Using the unnamed code with r2SCAN, I obtained substitution energy, density of states near the Fermi level and change in volume per atom for 8 aluminium-doped crystals. These are listed in the table.

```
crystal   crystal structure                      defect  substitution energy (eV)  DOS within 0.4 eV of the Fermi level (states/eV per atom)  change in volume (%)
YB6                   Pm-3m  Al-doped, cell of 28 atoms                      3.69                                                        0.1                  6.81
WB3                    R-3m  Al-doped, cell of 32 atoms                      3.82                                                        0.1                  3.52
W2B                  I4/mcm  Al-doped, cell of 24 atoms                      2.08                                                        0.5                  2.92
Zr5Si3             P6_3/mcm  Al-doped, cell of 48 atoms                      1.24                                                        0.5                  0.48
NiSi                   Pnma  Al-doped, cell of 32 atoms                     -0.13                                                        0.3                  0.42
Hf5Ge3             P6_3/mcm  Al-doped, cell of 32 atoms                      0.83                                                        0.5                  0.39
Y2Ga8Cu              P4/mmm  Al-doped, cell of 33 atoms                      0.22                                                        0.3                  0.01
In4Co7Au               P2/m  Al-doped, cell of 24 atoms                     -1.44                                                        0.7                 -0.84
```

As a rule, the change in volume per atom is larger where the substitution energy is higher, though not in every case. An exception is Al-doped WB3: its substitution energy (3.82 eV) is higher than that of Al-doped YB6 (3.69 eV), yet its change in volume per atom (3.52 %) is smaller than that of Al-doped YB6 (6.81 %). Among the entries, 3 crystals contain boron. Their mean substitution energy comes to 3.20 eV, while the remaining crystals give 0.14 eV.

The pure elements serve as the source and sink of exchanged atoms, and the defects are neutral.